Computed volume per atom and density of crystals of space group Pm-3m

The volume per atom and density shown in the table for 13 crystals of space group Pm-3m are not measured but computed, using r2SCAN as implemented in the unnamed plane-wave code. Unlike the other columns, the mean atomic mass is not computed from the calculations. It is fixed by the formula alone.

```
crystal   volume per atom (Å³)  density (g/cm³)  mean atomic mass (u)
Ga                       19.05             6.08                  69.7
C                         5.61             3.56                  12.0
CaSn3Se4                 27.05             5.46                  89.0
La                       35.89             6.43                 138.9
B                         6.70             2.68                  10.8
Ge                       19.24             6.27                  72.6
Na3TeH                   21.03             3.12                  39.5
Lu                       32.00             9.08                 175.0
Cs4Zn                    91.27             2.17                 119.4
Pt                       17.64            18.36                 195.1
V                        14.26             5.93                  50.9
Ru                       15.44            10.87                 101.1
P                        14.46             3.56                  31.0
```

The density ranges from 2.17 g/cm³ for Cs4Zn up to 18.36 g/cm³ for Pt, so these two crystals mark the lowest and the highest density in the table. If we order the crystals by mean atomic mass, we see that those with a higher mean atomic mass mostly also have a higher density, though not in every case. Compare Cs4Zn with V: Cs4Zn has the higher mean atomic mass, 119.4 u against 50.9 u, while its density of 2.17 g/cm³ is lower than the 5.93 g/cm³ of V. The heavier atoms of Cs4Zn would on their own raise its density, yet Cs4Zn is still less dense than V. This follows entirely from the space its atoms occupy: the volume per atom is 91.27 Å³, while that of V is 14.26 Å³. As density equals the mean atomic mass divided by the volume per atom, the greater volume outweighs the greater mass.